This table gathers calculated values of the electron affinity, minimum direct gap and ionisation energy for 20 films that contain cadmium. All of them come from HSE06@PBE calculations run in GPAW 26.7.0. The geometries entering the workflow had already been relaxed using PBEsol, not the method of the property calculations.

| crystal | crystal structure | film | electron affinity (eV) | minimum direct gap (eV) | ionisation energy (eV) |
|---|---|---|---|---|---|
| MgCdF4(100) | Cmmm | 13.9 Å | 4.709 | 5.189 | 9.9 |
| CdSO4(100) | Pmn2_1 | 6.5 Å | 4.083 | 5.205 | 8.9 |
| SrCdF4(11-20) | R-3m | 7.9 Å | 2.244 | 6.422 | 8.4 |
| Na2CdSnS4(001) | I-42m | 6.6 Å | 5.663 | 1.451 | 7.1 |
| MgZnCdO3(010) | Cm | 5.0 Å | 3.830 | 3.245 | 6.9 |
| MgZn2CdS4(11-20) | P3m1 | 7.8 Å | 3.357 | 3.522 | 6.9 |
| CdS(11-20) | NiAs type | 11.5 Å | 4.556 | 2.261 | 6.8 |
| CdZnS2(11-20) | R3m | 5.9 Å | 3.585 | 3.075 | 6.7 |
| Zn2CdHgS4(11-20) | P3m1 | 7.9 Å | 3.862 | 2.781 | 6.6 |
| MgCd3Se2S2(010) | Cm | 4.2 Å | 3.454 | 3.186 | 6.6 |
| MgCd2Se3(100) | I-4m2 | 4.3 Å | 3.481 | 2.989 | 6.5 |
| Zn2CdSeS2(100) | Imm2 | 5.9 Å | 3.539 | 2.916 | 6.5 |
| MgCdTeS(11-20) | P3m1 | 8.6 Å | 3.647 | 2.693 | 6.3 |
| Mg2CdO3(010) | Immm | 6.7 Å | 2.864 | 3.354 | 6.2 |
| Zn2CdSe3(10-10) | P6_3mc | 3.5 Å | 3.304 | 2.854 | 6.2 |
| ZnCd2Te2S(11-20) | P3m1 | 6.5 Å | 3.506 | 2.370 | 5.9 |
| Zn2Cd2Te3Se(11-20) | – | 9 Å, Se at the surface | 3.630 | 2.194 | 5.8 |
| CdTe(11-20) | wurtzite | 13.8 Å | 3.661 | 2.074 | 5.7 |
| CdBiS2Cl(001) | Pnma | 12.5 Å | 3.803 | 1.898 | 5.7 |
| MgCdSe2(11-20) | R-3m | 7.9 Å | 4.187 | 1.391 | 5.6 |

Of the crystals in the table, MgCdF4(100) has the highest ionisation energy, at 9.9 eV, and MgCdSe2(11-20) the lowest ionisation energy, at 5.6 eV. Across the table, crystals with a larger minimum direct gap mostly have a higher ionisation energy as well, although the link is not strict. One exception is Mg2CdO3(010) compared with Na2CdSnS4(001). Although the minimum direct gap of Mg2CdO3(010) is larger, at 3.354 eV against 1.451 eV, its ionisation energy of 6.2 eV is lower than the 7.1 eV of Na2CdSnS4(001). For the 4 entries that contain tellurium, the ionisation energy averages 5.9 eV, compared with 7.0 eV for all other entries.